# Table of change in volume per atom and distance to the site's neighbours for arsenic-doped crystals

What follows is a table of change in volume per atom and distance to the site's neighbours for 14 arsenic-doped crystals, computed with PBE in CP2K.

\begin{tabular}{lrrrr}
\hline
crystal & crystal structure & defect & change in volume (\%) & mean distance to neighbours (Å) \\
\hline
Si2C & P-3m1 & As-doped, cell of 24 atoms & 3.857 & 2.356 \\
Si4SnC5 & R3m & As-doped, cell of 40 atoms & 3.671 & 2.287 \\
Si2Ge3 & Cm & As-doped, cell of 30 atoms & 0.635 & 2.504 \\
GeSn & wurtzite & As-doped, cell of 48 atoms & 0.453 & 2.760 \\
PbSbS2Br & C2/m & As-doped, cell of 30 atoms & 0.389 & 2.874 \\
Si2Ge & P-3m1 & As-doped, −1.2\% biaxial strain in the (0001) plane, cell of 54 atoms & 0.362 & 2.469 \\
Cd4SeS3 & Amm2 & As-doped, cell of 32 atoms & -0.056 & 2.632 \\
Hf3Ge2 & P4/mbm & As-doped, cell of 30 atoms & -0.082 & 2.800 \\
Sr3SbN & Pm-3m & As-doped, cell of 35 atoms & -0.771 & 3.665 \\
CdTe & Imm2 & As-doped, +1\% biaxial strain in the (110) plane, cell of 32 atoms & -0.950 & 2.622 \\
CdHgTeS & Pmm2 & As-doped, cell of 32 atoms & -1.574 & 2.620 \\
PbTe & rock salt & As-doped, cell of 32 atoms & -1.955 & 3.091 \\
Pb6Te5Se & C2/m & As-doped, cell of 24 atoms & -2.275 & 3.060 \\
Pb3TeS2 & P-3m1 & As-doped, cell of 24 atoms & -2.443 & 3.064 \\
\hline
\end{tabular}

On the whole, the change in volume per atom goes down as the distance to the site's neighbours goes up: where the distance to the site's neighbours is larger, the change in volume per atom is mostly smaller. An example that does not fit is As-doped PbSbS2Br, whose distance to the site's neighbours of 2.874 Å is larger than the 2.620 Å of As-doped CdHgTeS, while its change in volume per atom, at 0.389 %, is larger than the -1.574 % of As-doped CdHgTeS. Averaged over the 4 crystals that contain silicon, the distance to the site's neighbours is 2.404 Å. For the remaining crystals the mean is 2.919 Å.